## Crystals of space group I-4m2: elastic constant C13, Young's modulus and minimum optical phonon frequency

Calculations with MACE-MPA-0 in MACE 0.3.16 supply the elastic constant C13, Young's modulus and minimum optical phonon frequency of the 8 crystals of space group I-4m2 shown below.

```
crystal    C13 (GPa)  Young's modulus (GPa)  min. optical phonon at Γ (cm⁻¹)
Cd5TeSe4       33.28                  34.80                            30.98
SrNiWAs2       55.40                  65.08                            63.56
Cu3Pd3Sb2      97.15                  80.52                            64.79
MgTi2Ga        60.26                  93.79                            97.07
Na2LaNdO4      61.13                 108.92                            76.37
Si9Ge          63.87                 120.87                            96.80
TaAl2Cu       102.29                 125.20                           110.03
LuTaO4        124.38                 133.17                            59.66
```

In general, a higher elastic constant C13 is accompanied by a higher Young's modulus, though the relation is not strict. An exception is found in Cu3Pd3Sb2 and Na2LaNdO4. The elastic constant C13 of Cu3Pd3Sb2 is higher (97.15 GPa against 61.13 GPa), but its Young's modulus, at 80.52 GPa, is lower than that of Na2LaNdO4, at 108.92 GPa. The Young's modulus ranges from 34.80 GPa for Cd5TeSe4 to 133.17 GPa for LuTaO4.